Below are 10 films that contain sulfur with their ionisation energy, band gap and electron affinity. All values were calculated with HSE06@PBE using GPAW. Structures come from an earlier relaxation with r2SCAN.

| crystal | crystal structure | film | ionisation energy (eV) | band gap (eV) | electron affinity (eV) |
|---|---|---|---|---|---|
| Ag2SO4(010) | Fddd | 5.7 Å | 7.7 | 3.145 | 4.5 |
| MgCdS2(11-20) | R3m | 8.1 Å | 7.0 | 3.362 | 3.6 |
| Ag2S(010) | Cmcm | 3.5 Å | 6.7 | 3.398 | 3.3 |
| BaZrS3(100) | Pnma | 10.6 Å | 6.4 | 2.131 | 4.2 |
| BaMoS4(001) | I4_1/a | 16.2 Å | 6.3 | 2.150 | 4.2 |
| Cd3SeS2(010) | Imm2 | 6.3 Å | 6.3 | 2.347 | 3.9 |
| CdS(10-10) | NiAs type | 9.9 Å | 6.3 | 1.351 | 4.9 |
| Li2S(11-20) | P6_3/mmc | 5.8 Å | 5.7 | 3.948 | 1.8 |
| Cd2HgTe2S(010) | Imm2 | 6.7 Å | 5.6 | 1.467 | 4.2 |
| BaSnS2(010) | P2_1/c | 6.2 Å | 4.4 | 2.827 | 1.6 |

Where the electron affinity is larger, the band gap is mostly smaller. Compare Ag2SO4(010) with BaZrS3(100): the electron affinity is 4.5 eV against 4.2 eV, so larger for Ag2SO4(010), while the band gap of Ag2SO4(010) is larger, 3.145 eV against 2.131 eV.

A further exception is MgCdS2(11-20) against BaSnS2(010). MgCdS2(11-20) has the larger electron affinity (3.6 eV against 1.6 eV), yet its band gap, at 3.362 eV, is larger than the 2.827 eV of BaSnS2(010). Values of electron affinity range from 1.6 eV for BaSnS2(010) to 4.9 eV for CdS(10-10).